Below are 7 crystals that contain gallium. For each one, the table gives volume per atom, minimum direct gap, effective electron mass and effective hole mass. The values come from PBEsol calculations in Quantum ESPRESSO. Not all of these crystals need to exist in practice. Calculations like these do not settle that, and some are only on paper.

| crystal | volume per atom (Å³) | minimum direct gap (eV) | electron mass (mₑ) | hole mass (mₑ) |
|---|---|---|---|---|
| MgScGaO4 (R3m) | 11.19 | 3.3 | 0.41 | 1.45 |
| GaAlN2 (P-6m2) | 10.47 | 1.9 | 0.22 | 0.45 |
| ScGaAsN (P3m1) | 17.83 | 1.3 | 0.65 | 0.21 |
| ScAl2GaN4 (P4mm) | 9.41 | 0.7 | 0.22 | 0.30 |
| Y2ScGaN4 (P-42m) | 15.16 | 0.5 | 0.29 | 1.36 |
| AlGa2SbAs2 (Imm2) | 24.69 | 0.4 | 0.04 | 0.09 |
| AlGaSbAs (R3m) | 25.65 | 0.4 | 0.08 | 0.11 |

The volume per atom ranges from 9.41 Å³ for ScAl2GaN4 to 25.65 Å³ for AlGaSbAs. Minimum direct gap and volume per atom tend to move in opposite directions. Where the minimum direct gap is larger, the volume per atom is usually smaller. The tendency does not hold for MgScGaO4 and ScAl2GaN4. The minimum direct gap is 3.3 eV for MgScGaO4 and 0.7 eV for ScAl2GaN4. The volume per atom is 11.19 Å³ for MgScGaO4 and 9.41 Å³ for ScAl2GaN4, so larger for MgScGaO4. For the 3 crystals that contain arsenic, the mean volume per atom comes to 22.72 Å³. For all other crystals, it comes to 11.56 Å³.